For 8 crystals that contain selenium, entropy at 298 K, Grüneisen parameter and Young's modulus were calculated with PET-OMAD-S, using UPET 0.3.1. The results are collected below.

```
crystal        structure  entropy at 298 K (J/(K·mol of atoms))  Grüneisen parameter at 300 K  Young's modulus (GPa)
InAgSe2             R-3m                                  45.37                           2.2                   64.7
Sc4Se3S            Pm-3m                                  30.65                           1.3                  115.4
Tl2Bi2Te3Se           Cm                                  54.95                           1.5                   41.0
CdSnSe2             R-3m                                  46.55                           2.2                   60.6
Mg4Se3S            Pm-3m                                  32.02                           1.8                  108.7
HfSe2             P2_1/c                                  38.18                           0.4                   96.1
Ba4Se3S            Pm-3m                                  45.24                           1.5                   54.1
BeSe         zinc blende                                  21.92                           0.8                  125.4
```

BeSe and Tl2Bi2Te3Se mark the two ends of the range in Young's modulus, with 125.4 GPa and 41.0 GPa. A higher entropy at 298 K tends to come with a lower Young's modulus. The trend does not always hold. InAgSe2 has a higher entropy at 298 K than Ba4Se3S (45.37 J/(K·mol of atoms) against 45.24 J/(K·mol of atoms)), yet its Young's modulus is higher: 64.7 GPa compared with 54.1 GPa.